Computed minimum optical phonon frequency, density and maximum zone-centre phonon frequency without LO shift for crystals of space group I4_1/amd

Below are PBEsol values of minimum optical phonon frequency, density and maximum zone-centre phonon frequency without LO shift for 7 crystals of space group I4_1/amd, all calculated with Quantum ESPRESSO.

```
crystal	min. optical phonon at Γ (cm⁻¹)	density (g/cm³)	max. phonon at Γ, no LO shift (cm⁻¹)
HfNbC2	174	10.59	621.6
YVSe4	-34	4.71	394.3
YVS4	-47	3.19	514.7
YVO4	89	4.29	902.1
CrCdO4	37	4.89	920.7
HfSiO4	136	6.96	1012.5
ScInN2	142	6.55	506.3
```

YVS4 sits at the bottom of the density range with 3.19 g/cm³, and HfNbC2 at the top with 10.59 g/cm³. A higher minimum optical phonon frequency mostly goes with a higher density, though not in every case. Exceptions exist. One is YVO4, whose minimum optical phonon frequency of 89 cm⁻¹ is higher than the -34 cm⁻¹ of YVSe4, while its density of 4.29 g/cm³ is lower than the 4.71 g/cm³ of YVSe4. A mean density of 4.06 g/cm³ holds for the 3 crystals that contain vanadium, compared with 7.25 g/cm³ for the remaining ones.

The table reports phonon frequencies. Negative values correspond to imaginary frequencies and indicate that the structure cannot remain stable in this form.